Calculated density and lattice parameter a of crystals of space group P6_3mc that contain carbon

We calculated the density and lattice parameter a of 6 crystals of space group P6_3mc that contain carbon with PET-OMAD-S+D3(BJ) in UPET 0.3.1, and the table summarizes the results. The mean atomic mass is included for reference. It is fixed by the formula, not computed.

| crystal | density (g/cm³) | mean atomic mass (u) | a (Å) |
|---|---|---|---|
| NbBiC2 | 7.8 | 81 | 3.4524 |
| HfSiC2 | 7.5 | 58 | 3.3124 |
| HfSi2C3 | 6.3 | 45 | 3.1941 |
| SiSnC2 | 5.5 | 43 | 3.2952 |
| ZrSiC2 | 4.6 | 36 | 3.2795 |
| TiSiC2 | 3.6 | 25 | 3.1803 |

Crystals with a higher mean atomic mass mostly have a larger lattice parameter a as well, though this is a tendency and not a strict rule. The trend does not hold for HfSi2C3 and SiSnC2. The mean atomic mass is 45 u for HfSi2C3 and 43 u for SiSnC2, while the lattice parameter a is 3.1941 Å and 3.2952 Å respectively, so the lattice parameter a of HfSi2C3 is smaller.